Calculated values of the density, c/a ratio and lattice parameter a follow for 7 crystals of space group P6_3/mmc that contain oxygen. The method is PBEsol, and the program is the unnamed code. The mean atomic mass comes from the formula alone, not from the calculations.

| crystal | density (g/cm³) | c/a | mean atomic mass (u) | a (Å) |
|---|---|---|---|---|
| LuAlO3 | 7.4 | 3.41 | 50 | 3.366 |
| CoAgO2 | 7.7 | 4.31 | 50 | 2.855 |
| NiAgO2 | 7.4 | 4.20 | 50 | 2.902 |
| CuScO2 | 4.7 | 3.52 | 35 | 3.203 |
| LiNbO2 | 5.8 | 3.59 | 33 | 2.892 |
| MgO | 3.0 | 1.20 | 20 | 3.494 |
| Li2O2 | 2.4 | 2.42 | 11 | 3.123 |

In the table, MgO has the largest lattice parameter a, at 3.494 Å, and CoAgO2 has the smallest lattice parameter a, at 2.855 Å. In most cases, a crystal whose c/a ratio is larger has a smaller lattice parameter a. LuAlO3 and Li2O2 run against this tendency. LuAlO3 has the larger c/a ratio, 3.41 against 2.42, but its lattice parameter a, 3.366 Å, is larger than the 3.123 Å of Li2O2.